# Table of density and volume per atom for crystals of space group P-42_1m

For 13 crystals of space group P-42_1m, the density and volume per atom were calculated with MACE-MPA-0, using MACE, and are collected in the following table. The mean atomic mass in the table was not calculated but follows from the formula of each crystal.

| crystal | density (g/cm³) | mean atomic mass (u) | volume per atom (Å³) |
|---|---|---|---|
| Sc2Si3N4O3 | 3.4 | 23 | 11.4 |
| TiSiO4 | 4.2 | 23 | 9.2 |
| VAlO4 | 4.0 | 24 | 9.9 |
| Y2Si3N4O3 | 4.2 | 31 | 12.0 |
| TiNbO4 | 4.9 | 34 | 11.5 |
| TiSnO4 | 5.5 | 38 | 11.6 |
| La2Si3N4O3 | 4.9 | 39 | 13.1 |
| MgTaNbO6 | 6.1 | 44 | 11.8 |
| HfSiO4 | 7.4 | 45 | 10.1 |
| HfGeO4 | 7.8 | 53 | 11.1 |
| MgBi2O6 | 7.2 | 60 | 13.8 |
| NaGe5 | 4.9 | 64 | 21.8 |
| PtIrO4 | 11.2 | 75 | 11.2 |

The highest density in the table is found for PtIrO4 (11.2 g/cm³), and the lowest for Sc2Si3N4O3 (3.4 g/cm³). A tendency can be seen for the density to be higher where the mean atomic mass is higher. An exception is seen with NaGe5 and MgTaNbO6: NaGe5 has the higher mean atomic mass (64 u against 44 u), yet its density (4.9 g/cm³) is lower than that of MgTaNbO6 (6.1 g/cm³). That NaGe5 is less dense than MgTaNbO6, despite its heavier atoms, follows from the room they take up: 21.8 Å³ per atom, compared with 11.8 Å³. Density equals mean atomic mass divided by volume per atom, and the difference in volume is the larger effect here. When one element is exchanged for heavier members of the same group, as in Sc2Si3N4O3 3.4 g/cm³, Y2Si3N4O3 4.2 g/cm³, La2Si3N4O3 4.9 g/cm³, the density rises at each step.